**Calculated volumes per atom of crystals of three elements**

We report the volumes per atom of 11 crystals of three elements, calculated at the WC level with GPAW. Mean atomic mass is derived from composition, not from the calculations.

| crystal | mean atomic mass (u) | volume per atom (Å³) |
|---|---|---|
| Si5CN8 (F-43m) | 19 | 7.8 |
| Ti2VC3 (P-3m1) | 30 | 9.5 |
| AlInO3 (P6_3/mmc) | 38 | 10.9 |
| YSc2N3 (P-3m1) | 37 | 12.2 |
| AlFe2Mo (Heusler) | 59 | 12.2 |
| B3SbP2 (Imm2) | 36 | 13.4 |
| GaB3P4 (P-43m) | 28 | 13.7 |
| ScNiBi (half-Heusler) | 104 | 19.6 |
| Li2AgSb (Cmcm) | 61 | 20.1 |
| AlIn3P4 (P-43m) | 62 | 24.0 |
| CdPbSe2 (Pmn2_1) | 119 | 26.2 |

The largest volume per atom in the table belongs to CdPbSe2 (26.2 Å³), the smallest to Si5CN8 (7.8 Å³). Where the volume per atom is larger, the mean atomic mass is usually higher too. This does not hold for GaB3P4 and AlInO3: GaB3P4 has the larger volume per atom (13.7 Å³ against 10.9 Å³), but its mean atomic mass is lower (28 u against 38 u).